The distance to the site's neighbours and change in volume per atom of 16 point defects in crystals that contain oxygen appear in the table that follows. They come from calculations with SevenNet-l3i5+D3(BJ), carried out in SevenNet.

```
crystal	crystal structure	defect	mean distance to neighbours (Å)	change in volume (%)
ScAlGaInO6	R3	Cd-doped, cell of 40 atoms	2.2497	3.656
ZrGe3O8	Immm	Nb-doped, cell of 24 atoms	2.0269	3.497
In2O3	R-3c	25% Cd	2.3271	3.045
CaTiO3	Pnma	25% Ta	1.9911	2.731
HfTiO4	Cm	16.7% Nb	2.0480	1.305
LiTaO3	R3c	Rh-doped, cell of 40 atoms	2.2020	1.246
TiO2	P4_2/mnm	Pt-doped, cell of 24 atoms	2.0198	1.049
BaTiO3	R3m	Zr-doped, +1% biaxial strain in the (0001) plane, cell of 35 atoms	2.0655	0.832
YTaO4	P2/c	12.5% N	1.9070	0.628
AlGaO3	R32	4.17% N	1.9387	0.597
ScAlCu2O4	P-3m1	N-doped, cell of 32 atoms	1.8211	0.577
Y4AsClO4	P2/m	12.5% N	2.2704	0.554
ZnCdO2	P3m1	16.7% In	2.1500	-0.005
MgZnO2	Cm	Cu-doped, cell of 36 atoms	2.0185	-0.054
SrTiO3	I4/mcm	W-doped, cell of 40 atoms	2.6970	-0.805
La2MgGeO6	R-3	Si-doped, cell of 40 atoms	1.8182	-1.477
```

Of all the crystals listed, Cd-doped ScAlGaInO6 has the largest change in volume per atom (3.656 %) and Si-doped La2MgGeO6 the smallest (-1.477 %). No clear tendency links the distances to the site's neighbours to the changes in volume per atom of these crystals. N-doped ScAlCu2O4 and Si-doped La2MgGeO6 have almost the same distance to the site's neighbours, 1.8211 Å and 1.8182 Å, but clearly different changes in volume per atom: 0.577 % and -1.477 %.